**Results for nickel-doped crystals: distance to the site's neighbours and change in volume per atom**

For 9 nickel-doped crystals, the distance to the site's neighbours and change in volume per atom were calculated with r2SCAN+rVV10, using the unnamed code, and the results are collected in the table.

| crystal | crystal structure | defect | mean distance to neighbours (Å) | change in volume (%) |
|---|---|---|---|---|
| SiN2 | Pa-3 | Ni-doped, cell of 48 atoms | 1.921 | 0.3 |
| ZnGa2O4 | spinel | Ni-doped, cell of 28 atoms | 1.956 | −0.1 |
| Ru2B3 | P6_3/mmc | Ni-doped, cell of 40 atoms | 2.128 | −0.6 |
| GaP | wurtzite | Ni-doped, cell of 36 atoms | 2.241 | −1.0 |
| ZnS | P6_3mc | Ni-doped, cell of 32 atoms | 2.268 | −0.7 |
| PtMo3 | Pm-3n | Ni-doped, cell of 32 atoms | 2.716 | −0.9 |
| Al5Mo | R-3c | Ni-doped, cell of 48 atoms | 2.718 | −0.6 |
| ThAl2 | cubic Laves | Ni-doped, cell of 24 atoms | 2.721 | −1.8 |
| Pt2Ge | P-62m | Ni-doped, cell of 27 atoms | 2.760 | −0.9 |

In most pairs of crystals, the one with the larger distance to the site's neighbours has the smaller change in volume per atom. The distance to the site's neighbours of Ni-doped Al5Mo is larger than that of Ni-doped GaP, 2.718 Å compared with 2.241 Å, and still its change in volume per atom is larger: −0.6 % for Ni-doped Al5Mo, −1.0 % for Ni-doped GaP. In the change in volume per atom column, the top value is found for Ni-doped SiN2 and the bottom value for Ni-doped ThAl2, 0.3 % and −1.8 % respectively.